For 9 point defects in crystals that contain tellurium, the change in volume per atom and distance to the site's neighbours were calculated with PET-OMat-S using UPET, and the results are collected in the following table.

```
crystal      crystal structure                      defect  change in volume (%)  mean distance to neighbours (Å)
Zn5TeSe4                 I-4m2                      20% Sb                  8.25                             3.01
Cd5Te4S                    R3m  Sb-doped, cell of 30 atoms                  1.67                             3.00
PtTe2                CdI2 type  Sb-doped, cell of 27 atoms                  3.61                             2.95
PtSnTe2S2                   Cm  Br-doped, cell of 24 atoms                  0.30                             2.92
Sc2GeTe2Se2               Imm2  Li-doped, cell of 35 atoms                 -0.35                             2.91
CuAgAs2Te2              Pmn2_1  Br-doped, cell of 24 atoms                  0.00                             2.81
Y4TeSe2                   R-3m                     12.5% P                 -0.15                             2.76
HgTe               zinc blende  Rh-doped, cell of 32 atoms                 -2.08                             2.57
ZnCd2Te2Se                P3m1   N-doped, cell of 24 atoms                 -4.69                             2.22
```

On the whole, a larger distance to the site's neighbours goes with a larger change in volume per atom in this table. For Sb-doped Cd5Te4S and Sb-doped PtTe2 the tendency does not hold. With 3.00 Å, the distance to the site's neighbours of Sb-doped Cd5Te4S is larger than the 2.95 Å of Sb-doped PtTe2, yet its change in volume per atom, 1.67 %, is smaller than 3.61 %. Zn5TeSe4 with 20% Sb has the largest change in volume per atom in the table, 8.25 %, and N-doped ZnCd2Te2Se the smallest change in volume per atom, -4.69 %.